The numbers in this table are calculated, not measured: mean nearest-neighbour distance and surface energy for 11 films with (101) faces, from MACE-MPA-0 runs in MACE.

```
crystal,crystal structure,film,mean nearest-neighbour distance (Å),surface energy (J/m²)
HfGeO4(101),I4_1/a,4.4 Å,1.82,0.948
CaWO4(101),I4_1/a,14.2 Å,1.92,0.638
ZrSO(101),P4/nmm,9.3 Å,2.29,1.147
LaCo2Ge2(101),I4/mmm,3.8 Å,2.30,1.347
NiRuSi4(101),P4/mmm,12.8 Å,2.33,1.052
Gd2BiO2(101),I4/mmm,7.4 Å,2.36,0.756
CoPt(101),P4/mmm,8.7 Å,2.55,1.819
LaMn2Ge2(101),I4/mmm,3.8 Å,2.56,1.363
BaRh2As2(101),I4/mmm,7.7 Å,2.61,0.713
AgAu(101),P4/mmm,14.4 Å,2.93,0.674
Zr2Au(101),I4/mmm,15.7 Å,2.97,1.725
```

There is no obvious pattern linking surface energy to mean nearest-neighbour distance among these crystals. The mean nearest-neighbour distance of Zr2Au(101) is largest in the table at 2.97 Å, while that of HfGeO4(101) is smallest at 1.82 Å.